## Crystals that contain lithium, with Fermi velocities

Listed: Fermi velocities of 8 crystals that contain lithium, computed with r2SCAN in the unnamed plane-wave code. The geometries used here come from an earlier relaxation with PBEsol. The mean atomic mass column is fixed by composition and is not a result of the calculations.

| crystal | structure | mean Fermi velocity (×10⁵ m/s) | mean atomic mass (u) |
|---|---|---|---|
| LiPd2Ge | Heusler | 7.80 | 73.1 |
| LiIn2Ru | Heusler | 6.76 | 84.4 |
| LiVSO | P3m1 | 2.56 | 26.5 |
| LiZn | Fd-3m | 10.75 | 36.2 |
| Li3Si | Cu3Au type | 6.83 | 12.2 |
| LiNiSO | P3m1 | 3.03 | 28.4 |
| LiMnPd2 | Heusler | 9.15 | 68.7 |
| LiVSe2 | R-3m | 0.93 | 54.0 |

Of all entries, LiZn has the highest Fermi velocity (10.75 ×10⁵ m/s) and LiVSe2 the lowest (0.93 ×10⁵ m/s). In this table, the Fermi velocity does not follow the mean atomic mass in any clear way.